## Calculated formation energy, band gap and effective electron mass of crystals of space group R-3m

The following table gives 12 crystals of space group R-3m together with their formation energy, band gap and effective electron mass, as obtained from PBEsol calculations run in VASP. The mean atomic mass, by contrast, is not a result of the calculations. It can be found from the formula.

| crystal | mean atomic mass (u) | formation energy (eV/atom) | band gap (eV) | electron mass (mₑ) |
|---|---|---|---|---|
| LaSb5O12 | 52.2 | -1.8168 | 3.17 | 1.3 |
| AlGa4N5 | 37.6 | -0.4223 | 1.07 | 0.3 |
| Al6InN7 | 26.8 | -1.1159 | 2.95 | 0.7 |
| HfSn3S8 | 65.9 | -0.6742 | 0.61 | 0.4 |
| Li4PCl | 15.7 | -0.9723 | 0.68 | 0.3 |
| NaYbS2 | 65.0 | -1.8940 | 2.18 | 0.5 |
| Ba2In2HgO6 | 72.8 | -1.4413 | 0.30 | 0.2 |
| CdPtF6 | 52.7 | -1.5866 | 2.39 | 1.2 |
| NaAgCl2 | 50.4 | -1.1190 | 2.38 | 0.3 |
| Na3LiNb4N8 | 35.0 | -0.9475 | 0.99 | 0.6 |
| La4Hf3TiO14 | 62.0 | -3.6233 | 3.29 | 2.2 |
| Li4HgP2 | 41.5 | -0.5311 | 0.46 | 0.4 |

The effective electron mass is largest for La4Hf3TiO14 (2.2 mₑ) and smallest for Ba2In2HgO6 (0.2 mₑ). If you sort the table by band gap, you will find that a larger band gap generally means a larger effective electron mass. One exception is worth pointing out: NaAgCl2 has a larger band gap than Na3LiNb4N8 (2.38 eV against 0.99 eV), but its effective electron mass is smaller, 0.3 mₑ compared with 0.6 mₑ. A similar band gap does not guarantee a similar effective electron mass. CdPtF6 has 2.39 eV and NaAgCl2 has 2.38 eV, yet their effective electron mass values are 1.2 mₑ and 0.3 mₑ. Taking the mean effective electron mass of the 3 crystals that contain oxygen gives 1.2 mₑ, and the same mean for all the others gives 0.5 mₑ.